# Computed density of states near the Fermi level and work function of films with (11-20) faces

The table lists the density of states near the Fermi level and work function of 8 films with (11-20) faces, calculated with RPBE in VASP. The crystal structures were relaxed beforehand with PBE.

```
crystal	crystal structure	film	DOS within 0.2 eV of the Fermi level (states/eV per atom)	work function (eV)
MoP(11-20)	WC type	8.1 Å	0.94	4.4
CoAg(11-20)	WC type	6.8 Å	1.04	4.1
Al(11-20)	–	10 Å, Al at the surface	0.50	4.0
NbN(11-20)	WC type	4.4 Å	0.88	3.6
ScVC2(11-20)	R-3m	9.2 Å	0.27	3.3
Sc2Al5(11-20)	–	10 Å, Sc at the surface	0.93	3.3
ZrTiCS(11-20)	R3m	8.4 Å	0.53	3.3
Li2F(11-20)	CdI2 type	5.8 Å	0.15	2.4
```

CoAg(11-20) shows the highest density of states near the Fermi level in the table (1.04 states/eV per atom), while Li2F(11-20) shows the lowest density of states near the Fermi level (0.15 states/eV per atom). The work function and the density of states near the Fermi level tend to rise together in this table. One departure from the trend concerns Al(11-20) and Sc2Al5(11-20). The work function is 4.0 eV for Al(11-20) and 3.3 eV for Sc2Al5(11-20), while the density of states near the Fermi level is 0.50 states/eV per atom and 0.93 states/eV per atom respectively, so the density of states near the Fermi level of Al(11-20) is lower.